The outward shift of the neighbours and maximum shift of a host atom of point defects in crystals that contain rubidium

This section collects the outward shift of the neighbours and maximum shift of a host atom of 7 point defects in crystals that contain rubidium. Every value was obtained from PET-OMat-S calculations carried out in UPET.

```
crystal	crystal structure	defect	mean outward shift of neighbours (Å)	max. shift of a host atom (Å)
RbNaH2O2	Pm	H vacancy (site 2 of 2), cell of 47 atoms	0.82	1.16
RbKPt4Se6	R3m	Pt vacancy (6-fold site), cell of 23 atoms	0.18	1.00
RbNiCl3	P6_3/mmc	Ni vacancy, cell of 29 atoms	0.24	0.31
RbHf2AlS5O	Amm2	S vacancy (next to 1 Al), cell of 29 atoms	-0.16	0.29
RbInS2	I4/mcm	S vacancy, cell of 31 atoms	-0.19	0.23
RbAlSiO4	P6_3	Rb vacancy, cell of 41 atoms	0.05	0.21
RbKH2	R-3m	K-on-Rb antisite, cell of 28 atoms	-0.07	0.07
```

Sorting the crystals by outward shift of the neighbours reveals a general tendency for the maximum shift of a host atom to be larger where the outward shift of the neighbours is larger. A counterexample is provided by the Rb vacancy in RbAlSiO4, whose outward shift of the neighbours of 0.05 Å is larger than the -0.16 Å of the S vacancy in RbHf2AlS5O, while its maximum shift of a host atom of 0.21 Å is smaller than that of the S vacancy in RbHf2AlS5O, which is 0.29 Å. The outward shift of the neighbours ranges from -0.19 Å for the S vacancy in RbInS2 to 0.82 Å for the H vacancy in RbNaH2O2.